The table below lists surface energy and mean nearest-neighbour distance for 11 films with (11-20) faces, all calculated with SevenNet-0+D3(BJ) in SevenNet 0.13.0.

| crystal | crystal structure | film | surface energy (J/m²) | mean nearest-neighbour distance (Å) |
|---|---|---|---|---|
| HgCdSe2(11-20) | P3m1 | 4.4 Å | 0.3 | 2.5891 |
| MgHgTe2(11-20) | R3m | 6.9 Å | 0.4 | 2.7675 |
| ZnCdSe2(11-20) | P3m1 | 6.2 Å | 0.4 | 2.4760 |
| GaAlSb2(11-20) | P3m1 | 8.7 Å | 0.6 | 2.6450 |
| Ga2CuAgO4(11-20) | P-6m2 | 7.5 Å | 1.2 | 1.9176 |
| LiTaO3(11-20) | R3c | 5.1 Å | 1.3 | 1.8806 |
| MgSiN2(11-20) | P3m1 | 6.2 Å | 1.4 | 1.7659 |
| MgSnN2(11-20) | P3m1 | 8.6 Å | 1.5 | 2.0269 |
| MgSnO3(11-20) | R-3 | 7.9 Å | 1.7 | 2.0169 |
| ScAl3N4(11-20) | P3m1 | 8.0 Å | 2.0 | 1.8725 |
| SiC(11-20) | R3m | 6.2 Å | 2.3 | 1.7226 |

Of the crystals listed, MgHgTe2(11-20) has the largest mean nearest-neighbour distance, 2.7675 Å, and SiC(11-20) the smallest, 1.7226 Å. The surface energy and the mean nearest-neighbour distance mostly move in opposite directions in this table. MgSnN2(11-20) runs against this tendency: its surface energy of 1.5 J/m² is higher than that of Ga2CuAgO4(11-20) (1.2 J/m²), yet its mean nearest-neighbour distance, 2.0269 Å, is larger than the 1.9176 Å of Ga2CuAgO4(11-20). A further exception is MgSnO3(11-20): its surface energy of 1.7 J/m² is higher than the 1.3 J/m² of LiTaO3(11-20), yet its mean nearest-neighbour distance of 2.0169 Å is larger than that of LiTaO3(11-20) (1.8806 Å).